Quantum ESPRESSO was used to calculate energy above the bulk, electron affinity and minimum direct gap at the rev-vdW-DF2 level for 10 sheets that contain indium, and the table reports the values obtained.

```
crystal             form  energy above the bulk (J/m²)  electron affinity (eV)  minimum direct gap (eV)
InBr            2 layers                         0.320                    3.17                     1.71
InI             2 layers                         0.345                    3.20                     1.80
InB2N3          2 layers                         0.417                    3.21                     2.45
InSe        single layer                         0.371                    3.97                     1.85
Ga5InTe6        2 layers                         0.282                    4.03                     1.16
Al2InTlBr8      2 layers                         0.226                    4.07                     2.31
AlIn2Se3    single layer                         0.248                    4.33                     1.98
InBr3           2 layers                         0.186                    4.80                     2.62
InSiTe3         3 layers                         0.299                    4.86                     0.44
MgIn2Se4        2 layers                         0.243                    5.05                     0.47
```

Crystals with a larger electron affinity mostly have a lower energy above the bulk. InSiTe3 and Al2InTlBr8 deviate from this tendency. InSiTe3 has the larger electron affinity of the two (4.86 eV against 4.07 eV), yet its energy above the bulk is higher than that of Al2InTlBr8 (0.299 J/m² against 0.226 J/m²). The largest value of electron affinity is found for MgIn2Se4, the smallest for InBr. The two values are 5.05 eV and 3.17 eV.